# Crystals of space group P4_2/mmc: density of states near the Fermi level and lattice parameter a

The values of density of states near the Fermi level and lattice parameter a in this table are calculated, not measured. They come from LDA runs in VASP 6.6.1 for 7 crystals of space group P4_2/mmc.

```
crystal,DOS within 0.2 eV of the Fermi level (states/eV per atom),a (Å)
CuO,0.56,2.86
NiSe,0.53,3.45
MoH,0.53,2.92
PdSe,0.32,3.61
TiH,0.59,2.88
GeH,0.28,2.74
SnS,0.48,3.57
```

The highest density of states near the Fermi level here is 0.59 states/eV per atom, for TiH. The lowest is 0.28 states/eV per atom, for GeH. These data show no clear trend of lattice parameter a with density of states near the Fermi level.